The following table contains calculated values of band gaps for 8 crystals of space group P-4m2. The calculations were carried out in VASP with AM05. The crystal structures used here had been relaxed beforehand with a different method, PBE. Unlike the other values, the mean atomic mass is not a calculated result. It is taken from the formula.

```
crystal     band gap (eV)  mean atomic mass (u)
ScTaFe3Pt3          0.000                122.34
ZrGeO4              0.979                 37.98
LiLa2NiSb4          0.000                103.81
Hf3TiS8             0.315                 69.98
TiGeO4              1.863                 30.75
HfGeO4              0.909                 52.52
Hf3TiO8             2.283                 59.28
TaAlO4              2.921                 45.32
```

As a rule, crystals with a larger band gap are seen to have a lower mean atomic mass, although there are exceptions. The trend does not hold everywhere. Compared with ZrGeO4, Hf3TiO8 has a larger band gap (2.283 eV against 0.979 eV), but its mean atomic mass is higher (59.28 u against 37.98 u). When the mean band gap is taken separately, 1.791 eV is obtained for the 5 crystals that contain oxygen and 0.105 eV for the others.